Maximum shift of a host atom, gap between filled and empty levels, outward shift of the neighbours and defect formation energy of point defects in crystals that contain oxygen

The maximum shift of a host atom, gap between filled and empty levels, outward shift of the neighbours and defect formation energy shown here for 11 point defects in crystals that contain oxygen are calculated values. GPAW was used, with PBE as the method.

<table>
<tr><th>crystal</th><th>crystal structure</th><th>defect</th><th>max. shift of a host atom (Å)</th><th>gap between filled and empty levels (eV)</th><th>mean outward shift of neighbours (Å)</th><th>defect formation energy (eV)</th></tr>
<tr><td>Ta3NbO10</td><td>Amm2</td><td>Ta vacancy (site 1 of 3), cell of 27 atoms</td><td>0.2</td><td>0.000</td><td>-0.028</td><td>18.5</td></tr>
<tr><td>HfSiO4</td><td>Cmmm</td><td>Si vacancy, cell of 23 atoms</td><td>0.5</td><td>0.000</td><td>0.337</td><td>11.6</td></tr>
<tr><td>AlInO3</td><td>P6_3/mmc</td><td>Al vacancy, cell of 29 atoms</td><td>0.3</td><td>0.000</td><td>0.210</td><td>11.4</td></tr>
<tr><td>CaWO4</td><td>I4_1/a</td><td>Ca vacancy, cell of 23 atoms</td><td>0.2</td><td>0.000</td><td>0.120</td><td>10.7</td></tr>
<tr><td>Zr2SiGeO8</td><td>I-4</td><td>O vacancy (next to 1 Si), cell of 23 atoms</td><td>0.2</td><td>1.956</td><td>-0.208</td><td>5.5</td></tr>
<tr><td>HfTiO4</td><td>P2_1/m</td><td>O vacancy (next to 2 Hf and 1 Ti), cell of 23 atoms</td><td>0.1</td><td>0.664</td><td>-0.059</td><td>5.3</td></tr>
<tr><td>Na2SeO4</td><td>Fddd</td><td>Na vacancy, cell of 27 atoms</td><td>0.2</td><td>0.000</td><td>0.130</td><td>5.0</td></tr>
<tr><td>KCaCO3F</td><td>P-6m2</td><td>O vacancy, cell of 27 atoms</td><td>0.2</td><td>3.261</td><td>-0.242</td><td>4.6</td></tr>
<tr><td>GeSnO4</td><td>Pmn2_1</td><td>O vacancy (next to 3 Sn), cell of 23 atoms</td><td>0.1</td><td>0.557</td><td>-0.015</td><td>3.7</td></tr>
<tr><td>PdSeO3</td><td>–</td><td>O vacancy (3-fold site), sheet, cell of 19 atoms</td><td>0.4</td><td>0.874</td><td>-0.305</td><td>2.0</td></tr>
<tr><td>ZrHfSi2O8</td><td>I-4</td><td>Hf-on-Si antisite (site 1 of 2), cell of 24 atoms</td><td>0.3</td><td>4.314</td><td>0.273</td><td>-1.2</td></tr>
</table>

Crystals with a larger gap between filled and empty levels tend to have a lower defect formation energy. An exception is found for the O vacancy in Zr2SiGeO8 and the O vacancy in GeSnO4: the gap between filled and empty levels of the O vacancy in Zr2SiGeO8 is larger (1.956 eV against 0.557 eV), yet its defect formation energy is higher (5.5 eV against 3.7 eV). Among the listed crystals, the defect formation energy is highest for the Ta vacancy in Ta3NbO10, at 18.5 eV, and lowest for the Hf-on-Si antisite in ZrHfSi2O8, at -1.2 eV.